**A table of mean nearest-neighbour distance, maximum zone-centre phonon frequency without LO shift, estimated Vickers hardness and bulk modulus for crystals of space group R3m**

This table gives calculated mean nearest-neighbour distance, maximum zone-centre phonon frequency without LO shift, estimated Vickers hardness and bulk modulus for 11 crystals of space group R3m. The calculations used PET-OMAD-S and were run in UPET.

| crystal | mean nearest-neighbour distance (Å) | max. phonon at Γ, no LO shift (cm⁻¹) | estimated Vickers hardness (GPa) | bulk modulus (GPa) |
|---|---|---|---|---|
| In5As3P2 | 2.581 | 318.9 | 4.08 | 57.0 |
| In2AsP | 2.569 | 304.2 | 4.19 | 58.8 |
| Ga7Sb4As3 | 2.523 | 248.3 | 4.62 | 52.8 |
| SiGe9 | 2.436 | 379.4 | 6.17 | 66.7 |
| Al2In3As4N | 2.410 | 503.9 | 4.43 | 66.5 |
| AlGa2In2P5 | 2.405 | 433.2 | 5.49 | 72.5 |
| AlGa3P4 | 2.357 | 439.0 | 6.68 | 79.5 |
| In5As2PN2 | 2.355 | 512.4 | 3.86 | 71.9 |
| GaBSbP | 2.131 | 681.1 | 8.11 | 86.6 |
| Si4SnC5 | 1.907 | 899.6 | 21.50 | 190.6 |
| Si7SnC8 | 1.898 | 895.7 | 23.02 | 199.4 |

Crystals with a higher estimated Vickers hardness tend to have a higher bulk modulus as well. Compare Ga7Sb4As3 and In5As2PN2. The estimated Vickers hardness is 4.62 GPa for Ga7Sb4As3 and 3.86 GPa for In5As2PN2, so Ga7Sb4As3 has the higher estimated Vickers hardness. Still, its bulk modulus of 52.8 GPa is lower than the 71.9 GPa of In5As2PN2. The mean estimated Vickers hardness is 16.90 GPa among the 3 crystals that contain silicon and 5.18 GPa among the others.